I ran revTPSS calculations in VASP for 8 elemental crystals, and the table gives their mean nearest-neighbour distance, Debye temperature and Fermi velocity.

| crystal | mean nearest-neighbour distance (Å) | elastic Debye temperature (K) | mean Fermi velocity (×10⁵ m/s) |
|---|---|---|---|
| Au (fcc) | 2.8887 | 165 | 13.59 |
| Cu (fcc) | 2.5111 | 397 | 11.05 |
| W (bcc) | 2.7208 | 385 | 8.28 |
| Pt (fcc) | 2.7695 | 234 | 4.29 |
| Fe (bcc) | 2.4230 | 513 | 4.16 |
| Ti (fcc) | 2.8821 | 391 | 3.51 |
| Ni (fcc) | 2.4469 | 532 | 3.12 |
| Pd (fcc) | 2.7421 | 293 | 2.96 |

Of the crystals in the table, Ni has the highest Debye temperature, at 532 K, and Au has the lowest Debye temperature, at 165 K. Crystals with a higher Debye temperature mostly have a smaller mean nearest-neighbour distance. Against this trend, Ti has a mean nearest-neighbour distance of 2.8821 Å, which is larger than the 2.7421 Å of Pd, although its Debye temperature of 391 K is higher than the 293 K of Pd.